## Calculated ionisation energy and electron affinity for films with (0001) faces that contain tin

The following ionisation energy and electron affinity of 7 films with (0001) faces that contain tin were calculated with GPAW 26.7.0 at the PBEsol level.

| crystal | crystal structure | film | ionisation energy (eV) | electron affinity (eV) |
|---|---|---|---|---|
| SiSn(0001) | P6_3/mmc | 13.8 Å, H-capped | 4.523 | 4.08 |
| GeSn(0001) | R-3m | 7.1 Å, H-capped | 4.585 | 4.46 |
| Sn(0001) | P6_3/mmc | 3.8 Å, H-capped | 4.898 | 4.18 |
| Sn3N4(0001) | P6_3/m | 3.4 Å | 6.139 | 4.90 |
| CdSnO3(0001) | R-3 | 15.0 Å | 6.425 | 4.94 |
| ZnSnO3(0001) | R-3 | 4.7 Å | 6.767 | 4.22 |
| SnO2(0001) | P3_221 | 6.3 Å | 7.803 | 6.38 |

The electron affinities span 4.08 eV (SiSn(0001)) to 6.38 eV (SnO2(0001)). Crystals with a higher ionisation energy mostly have a larger electron affinity as well, though not without exception.

Compare ZnSnO3(0001) with Sn3N4(0001): the ionisation energy is 6.767 eV against 6.139 eV, while the electron affinity is 4.22 eV against 4.90 eV, so the electron affinity of ZnSnO3(0001) is smaller despite its higher ionisation energy. For the 3 crystals that contain oxygen, the mean electron affinity comes to 5.18 eV, while the other crystals give 4.41 eV.